# Density and volume per atom across crystals that contain tantalum

This table holds density and volume per atom for 13 crystals that contain tantalum. The values come from r2SCAN+rVV10 calculations in VASP. The mean atomic mass is not a calculated result but follows from the formula. These results do not establish that each crystal can be made, and some of them exist only on paper.

```
crystal                    density (g/cm³)  volume per atom (Å³)  mean atomic mass (u)
Ti2TaNbN4 (P2/m)                     8.707                  10.1                 53.20
Ca2TaBiO6 (P2_1/c)                   6.824                  13.8                 56.61
BaTaO3 (cubic perovskite)            8.917                  13.6                 73.26
ZrTa2NbN4 (P2/m)                    11.397                  11.0                 75.26
TaNb3As2N2 (Cm)                      9.291                  14.2                 79.69
TaC (rock salt)                     14.425                  11.1                 96.48
TaWMo2Se8 (Cm)                       7.809                  21.1                 99.04
TaMoTeSe3 (P3m1)                     7.811                  22.7                106.90
Ta2N (R-3m)                         15.635                  13.3                125.30
TaAs (I4_1md)                       12.277                  17.3                127.94
TaRu (CsCl type)                    14.938                  15.7                141.01
TaAlOs2 (Heusler)                   16.529                  14.8                147.10
Ta6SnPb (Pm-3)                      15.632                  18.7                176.45
```

The highest density belongs to TaAlOs2, the lowest to Ca2TaBiO6. Where the mean atomic mass is higher, the density is mostly higher as well.

One exception: TaMoTeSe3 has a higher mean atomic mass than ZrTa2NbN4 (106.90 u against 75.26 u), while its density is lower (7.811 g/cm³ against 11.397 g/cm³). Despite heavier atoms, TaMoTeSe3 has the lower density. Each atom occupies 22.7 Å³ against 11.0 Å³ for ZrTa2NbN4, and since density is mean atomic mass over volume per atom, the larger volume explains the result.